For 8 crystals of space group P2/m that contain selenium, the band gaps are given in the following table. The values were obtained from calculations with r2SCAN in VASP 6.6.1. The structures were not relaxed in these calculations. They had already been relaxed with PBEsol. The column of mean atomic mass was not produced by the calculations. It is simply worked out from the formula.

| crystal | mean atomic mass (u) | band gap (eV) |
|---|---|---|
| MgAlSe2I | 67.2 | 1.688 |
| MgInSe2I | 84.8 | 1.015 |
| MgGaSe2I | 75.8 | 0.874 |
| TaNbSe5 | 95.5 | 0.295 |
| Sn4Pb2Te3Se3 | 125.7 | 0.000 |
| PdPtTe2Se2 | 119.1 | 0.000 |
| FePdTe2Se2 | 95.9 | 0.000 |
| NiPdTe2Se2 | 96.4 | 0.000 |

A single element is replaced by the next one down its group in the series MgAlSe2I 1.688 eV, MgGaSe2I 0.874 eV, MgInSe2I 1.015 eV. Here the band gap does not change in one direction throughout. A higher mean atomic mass mostly goes with a smaller band gap in this table, but not in every case. The trend does not hold everywhere. Compared with MgGaSe2I, MgInSe2I has a higher mean atomic mass (84.8 u against 75.8 u), but its band gap is larger (1.015 eV against 0.874 eV). For the 3 crystals that contain iodine, the band gap averages 1.192 eV. The remaining crystals average 0.059 eV.